## Computed formation energy and mean nearest-neighbour distance of crystals that contain niobium

All values in the table come from PBEsol calculations in GPAW 26.7.0, and they cover the formation energy and mean nearest-neighbour distance of 9 crystals that contain niobium.

```json
[
  {"crystal": "TaNb2AsO10 (Pm)", "formation energy (eV/atom)": -2.26, "mean nearest-neighbour distance (Å)": 1.832},
  {"crystal": "TaNbP2 (Pmm2)", "formation energy (eV/atom)": -1.07, "mean nearest-neighbour distance (Å)": 2.521},
  {"crystal": "Ti2TaNbSi8 (C222)", "formation energy (eV/atom)": -0.64, "mean nearest-neighbour distance (Å)": 2.535},
  {"crystal": "TaNbVC3 (P-3m1)", "formation energy (eV/atom)": -0.57, "mean nearest-neighbour distance (Å)": 2.161},
  {"crystal": "Ta2NbW2C5 (C2/m)", "formation energy (eV/atom)": -0.34, "mean nearest-neighbour distance (Å)": 2.175},
  {"crystal": "TaNbCo5Ru (Pmm2)", "formation energy (eV/atom)": -0.22, "mean nearest-neighbour distance (Å)": 2.548},
  {"crystal": "NbMo (P2/m)", "formation energy (eV/atom)": -0.07, "mean nearest-neighbour distance (Å)": 2.695},
  {"crystal": "NbW4 (R-3m)", "formation energy (eV/atom)": -0.06, "mean nearest-neighbour distance (Å)": 2.738},
  {"crystal": "NbCu (CsCl type)", "formation energy (eV/atom)": 0.19, "mean nearest-neighbour distance (Å)": 2.675}
]
```

Looking at mean nearest-neighbour distance, NbW4 comes out highest at 2.738 Å and TaNb2AsO10 lowest at 1.832 Å. On the whole, the formation energy rises with the mean nearest-neighbour distance in this table. TaNbP2 and TaNbVC3 go the other way. The mean nearest-neighbour distance is 2.521 Å for TaNbP2 and 2.161 Å for TaNbVC3, so larger for TaNbP2, but the formation energy of TaNbP2 is lower, -1.07 eV/atom against -0.57 eV/atom.